**Screening of crystals that contain oxygen by effective electron mass and band gap**

For this screening we calculated the effective electron mass and band gap of 11 crystals that contain oxygen using mBJ as implemented in VASP 6.6.1, and the results are collected in the table. All calculations start from structures relaxed earlier with r2SCAN. One column, the mean atomic mass, is simply worked out from the formula rather than calculated.

| crystal | structure | mean atomic mass (u) | electron mass (mₑ) | band gap (eV) |
|---|---|---|---|---|
| SrWO4 | I4_1/a | 55.9 | 4.0 | 5.5 |
| ZrHf3O8 | P1 | 62.9 | 1.9 | 5.2 |
| ZrTi2O6 | Immm | 31.4 | 1.7 | 2.7 |
| ZrIn2PbO6 | R32 | 62.4 | 1.2 | 2.7 |
| Ag2GePbO4 | Ama2 | 69.9 | 0.9 | 2.2 |
| Ba3HfTi2O9 | P4/mmm | 55.3 | 0.9 | 2.7 |
| BaSrZrTiO6 | Pmmm | 46.0 | 0.8 | 3.2 |
| CsIO3 | R3m | 61.6 | 0.6 | 4.0 |
| Sc2GaInO6 | R3 | 37.0 | 0.5 | 5.2 |
| CaZnO2 | R3m | 34.4 | 0.4 | 3.6 |
| HfSn3O8 | P2 | 55.2 | 0.4 | 4.1 |

In this table, the band gap and the mean atomic mass show no clear relation to each other. SrWO4 stands out with the largest band gap in the table (5.5 eV), and Ag2GePbO4 has the smallest band gap (2.2 eV). The 3 crystals that contain titanium have a mean band gap of 2.9 eV, compared with 4.1 eV for the rest.